Calculated densities for crystals of space group P4/mmm

None of the values in this table are measured. The densities of these 9 crystals of space group P4/mmm come from PBE calculations carried out in CP2K 2026.2. The mean atomic mass follows from the formula of each crystal and was not calculated.

```
crystal    mean atomic mass (u)  density (g/cm³)
Sr2SbCl                   83.11              3.9
TiB                       29.34              4.6
BaCaTi2O6                 36.91              4.9
ZrHfS4                    66.33              5.5
W2MoO9                    50.64              6.1
Sr2HfSnO6                 56.84              6.7
CdPtS2                    92.90              8.4
HfGa5Co                   83.72              8.5
NiIr                     125.46             16.3
```

On the whole, density and mean atomic mass move in the same direction here. Crystals with a higher density mostly show a higher mean atomic mass. The tendency does not hold everywhere. Take W2MoO9 and Sr2SbCl: W2MoO9 has the higher density, 6.1 g/cm³ against 3.9 g/cm³, but its mean atomic mass of 50.64 u is lower than the 83.11 u of Sr2SbCl. Although the atoms of Sr2SbCl are heavier than those of W2MoO9, Sr2SbCl is the less dense of the two. This comes from the volume per atom: 35.406 Å³ for Sr2SbCl against 13.857 Å³ for W2MoO9. Since density is mass per volume, the larger volume outweighs the larger mass. The highest density in the table belongs to NiIr, at 16.3 g/cm³, and the lowest to Sr2SbCl, at 3.9 g/cm³.